The table below lists the maximum gap near the Fermi level and change in volume per atom of 8 point defects in crystals that contain strontium, all calculated with PBE in VASP.

| crystal | crystal structure | defect | max. gap near the Fermi level (eV) | change in volume (%) |
|---|---|---|---|---|
| SrClF | P4/nmm | Pb-doped, cell of 24 atoms | 5.3 | 0.4 |
| BaSr2P2O8 | R-3m | Y-doped, cell of 26 atoms | 4.0 | 1.1 |
| SrCl2 | fluorite | 25% Se | 3.3 | 4.5 |
| SrCaH4 | Pmn2_1 | 6.25% O | 2.8 | -1.3 |
| Sr2TiSnO6 | I4/m | Ag-doped, cell of 40 atoms | 2.8 | -0.3 |
| BaSrTi2O6 | R3m | 8.33% F | 1.9 | -0.3 |
| SrZrNb2O8 | C2 | 6.25% As | 1.0 | 13.3 |
| K5Sr2As3 | I4/mmm | Se-doped, cell of 30 atoms | 0.3 | 0.6 |

The maximum gap near the Fermi level is largest for Pb-doped SrClF (5.3 eV) and smallest for Se-doped K5Sr2As3 (0.3 eV). We looked for a connection between change in volume per atom and maximum gap near the Fermi level in these data but found none that is clear.